### The substitution energy and change in volume per atom of chlorine-doped crystals

This table contains the substitution energy and change in volume per atom of 11 chlorine-doped crystals. All values were obtained from calculations with PBEsol in the unnamed plane-wave code.

```
crystal   crystal structure                                                                 defect  substitution energy (eV)  change in volume (%)
WN                  WC type                                             Cl-doped, cell of 36 atoms                     5.212                 2.519
Mn3SnC                Pm-3m                                             Cl-doped, cell of 35 atoms                     3.213                 2.568
MnHO2                P2_1/c                                             Cl-doped, cell of 32 atoms                     3.067                 7.879
RuO2                   Pa-3                                             Cl-doped, cell of 24 atoms                     2.814                 4.092
GeTe2O6              P2_1/c                                             Cl-doped, cell of 36 atoms                     2.365                 3.885
Ti7WC4                  R3m                                             Cl-doped, cell of 24 atoms                     1.634                 2.189
Sr2RuO4              I4/mmm                                             Cl-doped, cell of 35 atoms                     1.473                 2.957
HfCu2Se3               C2/m                                             Cl-doped, cell of 24 atoms                     0.781                −0.006
ThSiS                I4/mmm                                             Cl-doped, cell of 30 atoms                     0.544                 0.113
PdS                  P4_2/m                                             Cl-doped, cell of 32 atoms                     0.530                 0.701
Se                   P3_121  Cl-doped, −2.25% biaxial strain in the (0001) plane, cell of 27 atoms                     0.396                 0.621
```

The change in volume per atom ranges from −0.006 % for Cl-doped HfCu2Se3 to 7.879 % for Cl-doped MnHO2. The change in volume per atom and the substitution energy tend to increase together: crystals with a larger change in volume per atom mostly show a higher substitution energy. Compared with Cl-doped WN, Cl-doped RuO2 has the larger change in volume per atom (4.092 % against 2.519 %) and nevertheless the lower substitution energy (2.814 eV against 5.212 eV), contrary to the tendency. The same irregularity appears for Cl-doped GeTe2O6 relative to Cl-doped Mn3SnC. Here Cl-doped GeTe2O6 has the larger change in volume per atom of the two, with 3.885 % against 2.568 %, and yet its substitution energy is lower, amounting to 2.365 eV as against 3.213 eV for Cl-doped Mn3SnC. Separating the 4 crystals that contain oxygen from the remainder gives mean values of the change in volume per atom of 4.703 % and 1.244 %, respectively. With values of 2.519 % and 2.568 %, Cl-doped WN and Cl-doped Mn3SnC are nearly alike in change in volume per atom, whereas their substitution energy of 5.212 eV and 3.213 eV sets them clearly apart.

The defects considered are neutral. Their energies are given for atoms exchanged with the pure elements.